## Comparison of lattice parameter c, formation energy and mean nearest-neighbour distance across crystals of space group I4/mmm that contain antimony

For 7 crystals of space group I4/mmm that contain antimony, the lattice parameter c, formation energy and mean nearest-neighbour distance were calculated with HSE06 in the unnamed plane-wave code. The results follow.

```
crystal     c (Å)  formation energy (eV/atom)  mean nearest-neighbour distance (Å)
Tl4Bi3Sb    11.31                      0.0386                               3.3160
InAg4Sn2Sb  11.58                      0.2204                               2.8727
InAu4Sn2Sb  11.46                     -0.0551                               2.8363
InCu4Sn2Sb  10.97                      0.2171                               2.7012
Ni4Sn2BiSb  10.51                      0.0843                               2.5918
InNi4Sn2Sb  10.62                      0.0686                               2.5758
Ni4AgSn2Sb  10.30                      0.1499                               2.5532
```

Crystals with a larger lattice parameter c tend to have a larger mean nearest-neighbour distance as well. InAg4Sn2Sb and Tl4Bi3Sb depart from this. InAg4Sn2Sb has the larger lattice parameter c (11.58 Å against 11.31 Å), yet its mean nearest-neighbour distance is smaller (2.8727 Å against 3.3160 Å). Down the group, the lattice parameter c does not change in one direction: InCu4Sn2Sb 10.97 Å, InAg4Sn2Sb 11.58 Å, InAu4Sn2Sb 11.46 Å. At the two ends of the range in lattice parameter c stand InAg4Sn2Sb, with 11.58 Å, and Ni4AgSn2Sb, with 10.30 Å. For the 3 entries that contain nickel, the mean lattice parameter c comes to 10.48 Å. For the rest it is 11.33 Å.